### Substitution energy, distance to the site's neighbours and change in volume per atom for a set of point defects in crystals that contain phosphorus

Calculations with PET-OMat-S+D3(BJ) in UPET 0.3.1 gave the substitution energy, distance to the site's neighbours and change in volume per atom of 12 point defects in crystals that contain phosphorus, which are collected in this table.

```
crystal      crystal structure                      defect  substitution energy (eV)  mean distance to neighbours (Å)  change in volume (%)
BaCuSi2P3               P2_1/m  Na-doped, cell of 42 atoms                       2.1                             3.24                −1.163
Al2In3As3P2                R3m  Pb-doped, cell of 30 atoms                       1.3                             2.68                 1.125
In4As3P                  P-43m  Ge-doped, cell of 32 atoms                       1.0                             2.61                 0.817
TaNbP2                    Imm2  Ge-doped, cell of 36 atoms                       1.9                             2.58                 0.625
Ta2Nb2AsP3                  C2  Se-doped, cell of 32 atoms                      −0.2                             2.58                −0.048
AlIn5AsP5                 P3m1  Cd-doped, cell of 48 atoms                       1.1                             2.58                 0.798
InB3Sb2P2                  R3m  Cd-doped, cell of 32 atoms                       0.2                             2.47                −0.649
Al4SbAs2P                   Pm  Ge-doped, cell of 32 atoms                       0.5                             2.43                −1.276
Ga6As5P                   P3m1  Zn-doped, cell of 36 atoms                       0.4                             2.42                −0.223
ZnSnP2                   I-42d  Nb-doped, cell of 32 atoms                       0.7                             2.42                −0.550
Zn2PHO5                    P-1  Al-doped, cell of 36 atoms                      −2.5                             1.88                −1.620
In5BP2N4                  P3m1  Si-doped, cell of 36 atoms                      −1.1                             1.80                −2.272
```

Where the substitution energy was higher, the distance to the site's neighbours was usually larger too. Nb-doped ZnSnP2 and Se-doped Ta2Nb2AsP3 went against this. With a substitution energy of 0.7 eV, Nb-doped ZnSnP2 exceeded Se-doped Ta2Nb2AsP3, at −0.2 eV, yet the distance to the site's neighbours of Nb-doped ZnSnP2 was 2.42 Å and thus smaller than the 2.58 Å of Se-doped Ta2Nb2AsP3. The defects were neutral, and their energies were for atoms exchanged with the pure elements.